Calculated values of the gap between filled and empty levels and maximum atomic spin moment follow for 6 point defects in crystals that contain tellurium. The method is r2SCAN, and the program is the unnamed code.

```
crystal  crystal structure                             defect  gap between filled and empty levels (eV)  max. spin moment of an atom (μB)
InTe                     –  Sb-doped, sheet, cell of 36 atoms                                      0.34                               0.2
AlAgTe2              I-42d                             10% Sn                                      0.21                               0.1
MgTe                   R3m         In-doped, cell of 42 atoms                                      0.19                               0.3
GeTe                   R3m                           12.5% Cr                                      0.00                               4.0
ZnTe           zinc blende         Nb-doped, cell of 32 atoms                                      0.00                               2.0
CdTe           zinc blende                             25% Nb                                      0.00                               2.0
```

A larger gap between filled and empty levels generally goes with a smaller maximum atomic spin moment. Sb-doped InTe and AlAgTe2 with 10% Sn run against this tendency. Sb-doped InTe has the larger gap between filled and empty levels, 0.34 eV against 0.21 eV, but its maximum atomic spin moment, 0.2 μB, is larger than the 0.1 μB of AlAgTe2 with 10% Sn.